Calculated gap between filled and empty levels and maximum atomic spin moment of point defects in crystals that contain silicon

This table gives gap between filled and empty levels and maximum atomic spin moment for 8 point defects in crystals that contain silicon. None of these values are measured. They come from r2SCAN calculations carried out in VASP. All structures used here were first relaxed with PBE.

| crystal | crystal structure | defect | gap between filled and empty levels (eV) | max. spin moment of an atom (μB) |
|---|---|---|---|---|
| Si5GeN8 | Pm | Si vacancy (site 5 of 5), cell of 27 atoms | 0.000 | 0.730 |
| SiGeSnN4 | Pm | Sn vacancy (site 1 of 2), cell of 27 atoms | 0.000 | 0.699 |
| Cd3SiO5 | P4/nmm | Cd vacancy (5-fold site), cell of 35 atoms | 0.000 | 0.631 |
| TiPtSi | half-Heusler | 12.5% Mn | 0.000 | 3.848 |
| SiGeO4 | Cc | 16.7% Al | 0.120 | 0.284 |
| Si3SnO8 | P2/m | 6.25% N | 1.112 | 0.592 |
| TiSi2O6 | C2 | 16.7% P | 1.231 | 0.372 |
| Si3GeO8 | Cmmm | 12.5% N | 1.693 | 0.611 |

The maximum atomic spin moment and the gap between filled and empty levels tend to move in opposite directions here: a larger maximum atomic spin moment usually comes with a smaller gap between filled and empty levels. Si3GeO8 with 12.5% N and SiGeO4 with 16.7% Al go against this trend. Si3GeO8 with 12.5% N has the larger maximum atomic spin moment of the two (0.611 μB against 0.284 μB), yet its gap between filled and empty levels (1.693 eV) is larger than that of SiGeO4 with 16.7% Al (0.120 eV). Of the crystals in the table, 5 contain oxygen. Their mean gap between filled and empty levels is 0.831 eV, while the others average 0.000 eV.